Results for sheets that contain tin, ionisation energy and effective hole mass

For 11 sheets that contain tin, ionisation energy and effective hole mass were computed with rev-vdW-DF2, using VASP 6.6.1, and are collected below.

```json
[
  {"crystal": "NbSn2BiO6", "form": "single layer", "ionisation energy (eV)": 5.70, "hole mass (mₑ)": 1.9},
  {"crystal": "SnSe2", "form": "4 layers", "ionisation energy (eV)": 6.07, "hole mass (mₑ)": 1.2},
  {"crystal": "Pt2SnSe4S2", "form": "single layer", "ionisation energy (eV)": 6.16, "hole mass (mₑ)": 0.9},
  {"crystal": "GeSnS3", "form": "2 layers", "ionisation energy (eV)": 5.71, "hole mass (mₑ)": 0.7},
  {"crystal": "SnPS3", "form": "2 layers", "ionisation energy (eV)": 5.91, "hole mass (mₑ)": 0.5},
  {"crystal": "Sn2Se3S", "form": "2 layers", "ionisation energy (eV)": 6.12, "hole mass (mₑ)": 0.4},
  {"crystal": "GeSnSb4Te8", "form": "single layer", "ionisation energy (eV)": 4.93, "hole mass (mₑ)": 0.4},
  {"crystal": "PtSnSe4", "form": "3 layers", "ionisation energy (eV)": 5.52, "hole mass (mₑ)": 0.4},
  {"crystal": "PbSnS2", "form": "2 layers", "ionisation energy (eV)": 4.05, "hole mass (mₑ)": 0.3},
  {"crystal": "Sn4TeSe2S", "form": "single layer", "ionisation energy (eV)": 4.29, "hole mass (mₑ)": 0.2},
  {"crystal": "Sn2TeSe", "form": "2 layers", "ionisation energy (eV)": 4.42, "hole mass (mₑ)": 0.1}
]
```

The highest ionisation energy in the table belongs to Pt2SnSe4S2 (6.16 eV), the lowest ionisation energy to PbSnS2 (4.05 eV). Sorting by effective hole mass roughly sorts by ionisation energy as well, with a larger effective hole mass usually meaning a higher ionisation energy. Not every pair follows the tendency. The effective hole mass of NbSn2BiO6 is larger than that of Sn2Se3S (1.9 mₑ versus 0.4 mₑ), while its ionisation energy of 5.70 eV is lower than the 6.12 eV of Sn2Se3S.